Crystals that contain selenium: band gaps

We calculated the band gaps of 16 crystals that contain selenium with PBE0@PBE, using GPAW. The results are summarized in the table. Before these calculations, all structures were relaxed with r2SCAN+D3(BJ). Unlike the other columns, the mean atomic mass is taken from the formula, not calculated.

| crystal | structure | band gap (eV) | mean atomic mass (u) |
|---|---|---|---|
| In2TeSe | R3m | 1.04 | 109.05 |
| W4Se5S3 | Cm | 2.04 | 102.20 |
| Sb4Se3S3 | Pmn2_1 | 2.17 | 82.01 |
| GaSe | P-6m2 | 2.42 | 74.35 |
| Sn4SeS7 | P3m1 | 2.04 | 64.85 |
| Al6Ga2Te3Se5 | Pm | 2.27 | 67.44 |
| Al8Te2Se3S3 | Cm | 2.47 | 50.26 |
| SnSeS | C2/m | 2.31 | 76.58 |
| Al2SeS | P-6m2 | 2.62 | 41.25 |
| Ga4Se3S | Cm | 2.55 | 68.48 |
| SiSnSe3S | P3m1 | 1.68 | 69.29 |
| GaSe | P6_3mc | 2.35 | 74.35 |
| HfSeS | Cm | 2.17 | 96.51 |
| Ga8TeSe6S | Cm | 2.19 | 74.45 |
| Ga3In3TeSe5 | Cm | 1.83 | 89.67 |
| In2TeSe | P3m1 | 1.37 | 109.05 |

At 2.62 eV, the band gap of Al2SeS is the largest in the set. At the other end is In2TeSe (R3m), with 1.04 eV. On the whole, the mean atomic mass and the band gap move in opposite directions: a higher mean atomic mass mostly goes with a smaller band gap. The trend does not hold for SnSeS and Sn4SeS7. Although SnSeS has a higher mean atomic mass (76.58 u versus 64.85 u), its band gap is larger, at 2.31 eV compared with 2.04 eV. The same kind of exception appears for Sb4Se3S3 and SiSnSe3S. Of the two, Sb4Se3S3 has the higher mean atomic mass, 82.01 u against 69.29 u, but its band gap is larger: 2.17 eV against 1.68 eV for SiSnSe3S. For Ga4Se3S and SiSnSe3S, the mean atomic mass is almost the same (68.48 u against 69.29 u), whereas the band gap differs clearly (2.55 eV against 1.68 eV).